Table contents: longitudinal speed of sound, elastic constant C12 and minimum optical phonon frequency of 13 crystals of space group R3m, from MACE-MPA-0 calculations performed with MACE.

```json
[
  {"crystal": "SrCaRh3O8", "longitudinal speed of sound (km/s)": 5.4, "C12 (GPa)": 104, "min. optical phonon at Γ (cm⁻¹)": 116},
  {"crystal": "HfTi2Nb2N5", "longitudinal speed of sound (km/s)": 7.3, "C12 (GPa)": 180, "min. optical phonon at Γ (cm⁻¹)": 77},
  {"crystal": "RuBiO3", "longitudinal speed of sound (km/s)": 4.4, "C12 (GPa)": 98, "min. optical phonon at Γ (cm⁻¹)": 80},
  {"crystal": "SnSb7", "longitudinal speed of sound (km/s)": 2.7, "C12 (GPa)": 27, "min. optical phonon at Γ (cm⁻¹)": 44},
  {"crystal": "AlFe3N4", "longitudinal speed of sound (km/s)": 5.9, "C12 (GPa)": 116, "min. optical phonon at Γ (cm⁻¹)": 75},
  {"crystal": "GaInSb2", "longitudinal speed of sound (km/s)": 3.7, "C12 (GPa)": 30, "min. optical phonon at Γ (cm⁻¹)": 41},
  {"crystal": "NbVPC", "longitudinal speed of sound (km/s)": 6.8, "C12 (GPa)": 114, "min. optical phonon at Γ (cm⁻¹)": 153},
  {"crystal": "Mn2TeSe", "longitudinal speed of sound (km/s)": 3.6, "C12 (GPa)": 28, "min. optical phonon at Γ (cm⁻¹)": 40},
  {"crystal": "YVNi2Sn2", "longitudinal speed of sound (km/s)": 4.5, "C12 (GPa)": 64, "min. optical phonon at Γ (cm⁻¹)": 75},
  {"crystal": "ZrMoSiN", "longitudinal speed of sound (km/s)": 4.6, "C12 (GPa)": 92, "min. optical phonon at Γ (cm⁻¹)": 106},
  {"crystal": "MgHgS2", "longitudinal speed of sound (km/s)": 4.0, "C12 (GPa)": 43, "min. optical phonon at Γ (cm⁻¹)": 49},
  {"crystal": "HfAlWC", "longitudinal speed of sound (km/s)": 5.1, "C12 (GPa)": 114, "min. optical phonon at Γ (cm⁻¹)": 111},
  {"crystal": "TaSi7C8", "longitudinal speed of sound (km/s)": 9.1, "C12 (GPa)": 128, "min. optical phonon at Γ (cm⁻¹)": 62}
]
```

Among the listed crystals, elastic constant C12 is highest for HfTi2Nb2N5 (180 GPa) and lowest for SnSb7 (27 GPa). A higher elastic constant C12 is mostly accompanied by a higher longitudinal speed of sound. For HfTi2Nb2N5 and TaSi7C8 the trend does not hold: HfTi2Nb2N5 has the higher elastic constant C12 (180 GPa, 128 GPa for TaSi7C8), and its longitudinal speed of sound of 7.3 km/s is lower than the 9.1 km/s of TaSi7C8.